The table below gives the mean nearest-neighbour distance, surface energy and band gap of 13 films that contain yttrium, calculated with r2SCAN+rVV10 in the unnamed plane-wave code.

| crystal | crystal structure | film | mean nearest-neighbour distance (Å) | surface energy (J/m²) | band gap (eV) |
|---|---|---|---|---|---|
| YPtSb(110) | half-Heusler | 6.9 Å | 2.7564 | 1.43 | 0.000 |
| YRh2Ge2(100) | I4/mmm | 4.1 Å | 2.4711 | 1.89 | 0.000 |
| YP5(001) | P2_1/m | 5.2 Å | 2.2434 | 1.18 | 0.000 |
| Y2ZnNiO6(11-20) | R-3 | 8.1 Å | 1.9365 | 1.58 | 0.726 |
| YScInN3(110) | I4mm | 4.7 Å | 2.2184 | 1.21 | 0.933 |
| LaY4N5(11-20) | R-3m | 3.5 Å | 2.1685 | 1.69 | 1.011 |
| YSc2In2N5(010) | Imm2 | 4.6 Å | 2.2416 | 1.23 | 1.346 |
| Ba2YNbO6(110) | Fm-3m | 6.0 Å | 2.1086 | 1.52 | 2.676 |
| LaY3O6(11-20) | P3m1 | 3.7 Å | 2.1412 | 1.36 | 3.252 |
| Y2O3(0001) | R-3c | 7.6 Å | 2.1537 | 1.73 | 3.290 |
| YVO4(101) | I4_1/a | 13.7 Å | 1.8036 | 1.31 | 3.330 |
| YTaO4(110) | C2/c | 9.5 Å | 1.9530 | 1.45 | 4.420 |
| Y2Si2O7(110) | C2/m | 16.1 Å | 1.7332 | 1.28 | 4.804 |

Crystals with a larger mean nearest-neighbour distance tend to have a smaller band gap. One departure from the tendency involves Y2O3(0001) and Y2ZnNiO6(11-20). Although Y2O3(0001) has the larger mean nearest-neighbour distance of the two, at 2.1537 Å against 1.9365 Å, its band gap of 3.290 eV is larger than the 0.726 eV of Y2ZnNiO6(11-20).